## Band gaps across crystals of space group F-43m that contain sulfur

This table holds calculated values of the band gaps for 6 crystals of space group F-43m that contain sulfur. The calculations were done in GPAW 26.7.0 at the LDA level. The crystal structures used here had been relaxed beforehand with r2SCAN. Unlike the other columns, the mean atomic mass needs no calculation of the crystal. The formula fixes it.

```
crystal,band gap (eV),mean atomic mass (u)
Au8S,0.0,178.6
ZnIn4CdS8,0.9,63.8
Y4MgZnS8,1.0,50.1
HgSO4,1.8,49.4
ZnSO4,4.5,26.9
BeSO4,6.0,17.5
```

The ranking by band gap is the exact reverse of the ranking by mean atomic mass in this table. If we separate out the 3 crystals that contain oxygen, their band gap averages 4.1 eV. For the rest, the average is 0.6 eV. The largest band gap in the table belongs to BeSO4 (6.0 eV). The smallest band gap belongs to Au8S (0.0 eV).